For 9 crystals that contain tin, density and volume per atom were calculated with PBE in VASP. The table sums up what came out. The mean atomic mass in the table is not a calculated result. It follows directly from the formula.

| crystal | structure | mean atomic mass (u) | density (g/cm³) | volume per atom (Å³) |
|---|---|---|---|---|
| Nb2SnB2O | P4/mmm | 57.02 | 5.41 | 17.51 |
| GeSn2O3 | Pmmn | 59.67 | 5.89 | 16.82 |
| SnH | P-3m1 | 59.86 | 3.60 | 27.65 |
| SnBrCl3 | P4mm | 60.99 | 2.65 | 38.18 |
| GeSn2P2 | I4/mmm | 74.40 | 5.29 | 23.35 |
| Co2Sn | P-6m2 | 78.86 | 8.21 | 15.96 |
| Sn2C | I4/mcm | 83.14 | 7.00 | 19.71 |
| Sn4S | I-43m | 101.38 | 5.73 | 29.39 |
| Pt3Sn | Cu3Au type | 175.99 | 17.46 | 16.74 |

The volume per atom is largest for SnBrCl3, at 38.18 Å³, and smallest for Co2Sn, at 15.96 Å³. In most cases a larger volume per atom goes along with a lower density. Sn4S and GeSn2P2 are a case where it does not hold. Sn4S has 29.39 Å³ for volume per atom and GeSn2P2 has 23.35 Å³, yet the density of Sn4S is higher, at 5.73 g/cm³ against 5.29 g/cm³. For Sn4S, the heavier atoms (101.38 u on average, versus 74.40 u for GeSn2P2) are what make it denser, even though each atom takes up more space than in GeSn2P2. Look at GeSn2O3 and Pt3Sn: with volume per atom at 16.82 Å³ and 16.74 Å³ they are close, yet the density is 5.89 g/cm³ for one and 17.46 g/cm³ for the other.